Listed below are 6 crystals of 5 elements with their effective electron mass, band gap and effective hole mass, as calculated with r2SCAN+rVV10 in VASP 6.6.1. The geometries used here came from an earlier relaxation with PBE+D3(BJ). Mean atomic masses were taken from the composition given by each formula and were not part of the calculated results.

```
crystal,electron mass (mₑ),band gap (eV),mean atomic mass (u),hole mass (mₑ)
Bi3Sb4AsTe6Se6 (Pm),0.2,0.306,121,0.37
Bi2Sb2Te2Se3S (Cm),0.2,0.690,119,0.16
Bi2Sb2Te2Se3S (R3m),0.2,0.663,119,0.15
W3MoTe2Se4S2 (Pm),0.5,0.726,107,0.88
Al2Ga2Te2SeS (P3m1),0.4,1.004,70,0.33
Al3GaTe2SeS (P3m1),0.5,0.964,65,0.29
```

- The band gap ranged from 0.306 eV for Bi3Sb4AsTe6Se6 to 1.004 eV for Al2Ga2Te2SeS.
- The crystals with the higher mean atomic mass generally had the smaller band gap.
- Not every crystal followed this tendency. Al2Ga2Te2SeS, with a mean atomic mass of 70 u, had a higher mean atomic mass than Al3GaTe2SeS (65 u), yet its band gap of 1.004 eV was larger than the 0.964 eV of Al3GaTe2SeS.